PBE calculations with the unnamed code were performed for 13 crystals of space group P1, and the resulting band gap and effective hole mass are given in the table. The values of the mean atomic mass are derived from the composition alone and are not results of the calculations.

```
crystal         band gap (eV)  mean atomic mass (u)  hole mass (mₑ)
YAl6GaO12                 3.7                  25.6           4.303
Mg2Zn2Si4P3N5             1.8                  28.4           1.867
Mg2Zn2Si4P5N3             1.1                  30.5           0.787
HfSi4PbN8                 0.9                  43.6           1.209
Al2Ga3InP6                1.6                  47.0           0.246
Si2GeSn3C4                0.6                  53.3           0.226
Al2GaIn3P6                1.3                  54.5           0.226
AlGaIn2SeS5               0.5                  56.6           0.686
Al3Ga2InAs6               0.7                  65.4           0.158
Al5Ga4In3As12             0.6                  69.1           0.129
Zn3Cd8HgSe10S2            0.5                  89.6           0.175
Ga4Te5S                   0.5                  94.9           0.671
ZnCd4HgSe5S               0.4                  95.2           0.150
```

Among the crystals listed, YAl6GaO12 exhibits the largest band gap, at 3.7 eV, while ZnCd4HgSe5S exhibits the smallest, at 0.4 eV. A broad inverse correlation between band gap and mean atomic mass is observed, with a larger band gap mostly going together with a lower mean atomic mass. One counterexample is found in Al2Ga3InP6, whose band gap is larger than that of Mg2Zn2Si4P5N3 (1.6 eV against 1.1 eV) while its mean atomic mass is higher (47.0 u against 30.5 u).